Crystals of space group P3m1: calculated transverse speed of sound and volume per atom

The table lists the transverse speed of sound and volume per atom of 12 crystals of space group P3m1, calculated with PET-OMat-S in UPET 0.3.1. The mean atomic mass column is derived from the formula, not from the calculations. The calculations say nothing about whether each crystal can actually be made. Several of them are hypothetical.

\begin{tabular}{lrrr}
\hline
crystal & mean atomic mass (u) & transverse speed of sound (km/s) & volume per atom (Å³) \\
\hline
CuAgIr & 121 & 2.2 & 14.6 \\
GePb3C2 & 120 & 1.5 & 23.5 \\
NiAuPd2 & 117 & 1.8 & 15.0 \\
MgPbTeSe & 110 & 0.7 & 37.6 \\
TiCuAg & 73 & 2.0 & 15.7 \\
MgCdHgS3 & 72 & 1.9 & 25.4 \\
TaVMoP3 & 70 & 3.9 & 14.6 \\
AlRh & 65 & 2.8 & 14.4 \\
YGaN2 & 47 & 2.5 & 15.2 \\
ZrVN2 & 43 & 4.2 & 10.5 \\
TiAl3Cu & 38 & 3.5 & 16.6 \\
ZrSiC2 & 36 & 3.6 & 13.5 \\
\hline
\end{tabular}

Most crystals with a larger volume per atom show a lower transverse speed of sound. TiAl3Cu and CuAgIr are one exception to this tendency: TiAl3Cu has the larger volume per atom (16.6 Å³ against 14.6 Å³), yet its transverse speed of sound is higher (3.5 km/s against 2.2 km/s). The values of transverse speed of sound span from 4.2 km/s for ZrVN2 down to 0.7 km/s for MgPbTeSe.